Work function and maximum atomic spin moment for a set of films that contain iron

Here are calculated values for 10 films that contain iron, covering work function and maximum atomic spin moment, obtained with LDA using GPAW 26.7.0. The geometries used here come from an earlier relaxation with PBEsol.

| crystal | crystal structure | film | work function (eV) | max. spin moment of an atom (μB) |
|---|---|---|---|---|
| RbFe2As2(101) | I4/mmm | 10.7 Å | 4.2 | 2.0 |
| Fe3Co(010) | Cmmm | 4.0 Å | 4.1 | 2.6 |
| Fe2CoPd(110) | P4/mmm | 5.7 Å | 5.1 | 2.9 |
| FeCo(001) | – | 8 Å, Fe at the surface | 5.2 | 2.5 |
| BaFe2AsP(100) | I4mm | 3.8 Å | 4.5 | 1.9 |
| FeTe(11-20) | NiAs type | 8.0 Å | 4.8 | 1.4 |
| FeSe(10-10) | NiAs type | 12.9 Å | 4.9 | 2.0 |
| FeCoMoB4(001) | – | 12 Å, Fe at the surface | 5.1 | 1.2 |
| FeCo3(111) | Cu3Au type | 6.0 Å | 4.3 | 2.5 |
| FePt(110) | P4/mmm | 5.7 Å | 5.4 | 3.0 |

The maximum atomic spin moment spans from 1.2 μB for FeCoMoB4(001) up to 3.0 μB for FePt(110). Comparing the work function with the maximum atomic spin moment row by row, no consistent pattern shows up.